## Comparison of electron–phonon coupling constant, Drude plasma energy and maximum zone-centre phonon frequency without LO shift across crystals of space group P-6m2

Listed below are 8 crystals of space group P-6m2 with their electron–phonon coupling constant, Drude plasma energy and maximum zone-centre phonon frequency without LO shift. All values were computed with PBEsol using the unnamed code.

| crystal | electron–phonon coupling λ | Drude plasma energy (eV) | max. phonon at Γ, no LO shift (cm⁻¹) |
|---|---|---|---|
| CuRu5 | 0.44 | 6.688 | 274 |
| Mo2AsP | 0.27 | 5.298 | 425 |
| Ta2P3 | 0.45 | 3.166 | 533 |
| W2SiC | 0.31 | 4.216 | 622 |
| ZrNbN2 | 0.43 | 4.277 | 654 |
| HfTaN2 | 0.42 | 4.539 | 659 |
| Mo2AlC | 0.49 | 4.389 | 664 |
| TaVB2 | 0.19 | 2.561 | 730 |

No crystal in the table exceeds the electron–phonon coupling constant of Mo2AlC, which is 0.49. None falls below that of TaVB2, which is 0.19. Knowing the Drude plasma energy of a crystal in this table says little about its electron–phonon coupling constant.